Table of change in volume per atom, distance to the site's neighbours and density of states near the Fermi level for point defects in crystals that contain titanium

The change in volume per atom, distance to the site's neighbours and density of states near the Fermi level in this table belong to 9 point defects in crystals that contain titanium and result from calculations with PBE in the unnamed plane-wave code.

| crystal | crystal structure | defect | change in volume (%) | mean distance to neighbours (Å) | DOS within 0.4 eV of the Fermi level (states/eV per atom) |
|---|---|---|---|---|---|
| Ti | Cmmm | 4.17% Hf, +3% biaxial strain in the (10-10) plane | 0.7 | 3.048 | 1.20 |
| Ti3Pd5 | P4/mmm | Au-doped, cell of 32 atoms | 0.5 | 2.797 | 0.79 |
| TiSi | Cmmm | 6.25% Ge | 0.8 | 2.795 | 0.63 |
| TiAl2 | Cmmm | Ta-doped, cell of 36 atoms | 0.1 | 2.847 | 0.48 |
| HfTi4N5 | R-3m | Pb-doped, cell of 40 atoms | 2.3 | 2.403 | 0.40 |
| Zr4HfTiN6 | Cm | 16.7% Se | 12.1 | 2.573 | 0.39 |
| ZrTiN2 | R-3m | B-doped, cell of 32 atoms | 1.1 | 2.238 | 0.37 |
| TiSi2 | Fddd | Ta-doped, −3% biaxial strain in the (010) plane, cell of 36 atoms | 0.2 | 2.662 | 0.33 |
| Ti2CN | P4/mmm | Sn-doped, cell of 32 atoms | 2.2 | 2.203 | 0.30 |

Of all entries, Ti with 4.17% Hf shows the highest density of states near the Fermi level (1.20 states/eV per atom) and Sn-doped Ti2CN the lowest (0.30 states/eV per atom). You can see a tendency for the density of states near the Fermi level to be higher where the distance to the site's neighbours is larger. The tendency breaks for Ta-doped TiSi2 and Pb-doped HfTi4N5. With 2.662 Å against 2.403 Å, the distance to the site's neighbours of Ta-doped TiSi2 is larger, yet its density of states near the Fermi level (0.33 states/eV per atom) is lower than that of Pb-doped HfTi4N5 (0.40 states/eV per atom). The mean density of states near the Fermi level is 0.36 states/eV per atom for the 4 crystals that contain nitrogen and 0.69 states/eV per atom for the rest.